I calculated the elastic constant C11 and c-axis Drude plasma energy of 11 crystals that contain copper with PBEsol. The program used was VASP. The results are collected in the table.

```
crystal            C11 (GPa)  c-axis Drude plasma energy (eV)
InCuPb2 (P4/mmm)        65.0                            8.404
Sc3AlCu2 (P4/mmm)      129.1                            3.129
Al2Cu (P-3m1)          151.1                            5.960
Al4CuMo (I4/mmm)       156.1                            4.609
Al2Cu (I4/mcm)         182.5                            9.109
CuPd (CsCl type)       208.8                            5.890
NiCu2Ru (I4/mmm)       258.7                            2.984
TaAlCoCu (P4mm)        263.9                            3.067
AlNi2Cu (P4/mmm)       274.4                            4.865
CuW (P4/nmm)           304.7                            3.783
Cu2AgIr (P4/mmm)       345.1                            6.009
```

I could not find a clear trend between the c-axis Drude plasma energy and the elastic constant C11 in this table. Al2Cu (P-3m1) has a c-axis Drude plasma energy of 5.960 eV, and Cu2AgIr has 6.009 eV. These are nearly the same. Their values of elastic constant C11, 151.1 GPa and 345.1 GPa, are clearly different.